**Density of states near the Fermi level and Fermi velocity of crystals of two elements**

Below, the density of states near the Fermi level and Fermi velocity of 10 crystals of two elements are shown. These values were obtained from LDA (VWN) calculations in FLEUR. A separate method, r2SCAN, was used earlier to relax the structures. Unlike the other columns, the mean atomic mass is taken from the formula. No calculation is needed for it.

| crystal | structure | DOS within 0.2 eV of the Fermi level (states/eV per atom) | mean atomic mass (u) | mean Fermi velocity (×10⁵ m/s) |
|---|---|---|---|---|
| AuSn | P2_1/m | 0.41 | 157.84 | 10.10 |
| HgPd | P4/mmm | 0.28 | 153.50 | 9.76 |
| Al3Ru | R-3m | 0.47 | 45.50 | 7.27 |
| Al3Pt | R-3m | 0.30 | 69.01 | 7.01 |
| W2C | CdI2 type | 0.47 | 126.56 | 6.80 |
| ReMo3 | P4/mmm | 0.85 | 118.52 | 5.26 |
| Hg2C | antifluorite | 0.35 | 137.73 | 4.50 |
| TiW | R-3m | 1.52 | 115.85 | 3.80 |
| PtMo | Pmma | 0.75 | 145.52 | 3.67 |
| V3Ag | Cu3Au type | 1.69 | 65.17 | 2.38 |

Of all entries, the Fermi velocity of AuSn is highest (10.10 ×10⁵ m/s). That of V3Ag is lowest (2.38 ×10⁵ m/s). On the whole, the density of states near the Fermi level is lower in crystals whose Fermi velocity is higher. The trend is not without exceptions. One exception is Al3Ru compared with Hg2C: Al3Ru has the higher Fermi velocity of the two (7.27 ×10⁵ m/s against 4.50 ×10⁵ m/s), yet its density of states near the Fermi level is higher (0.47 states/eV per atom against 0.35 states/eV per atom).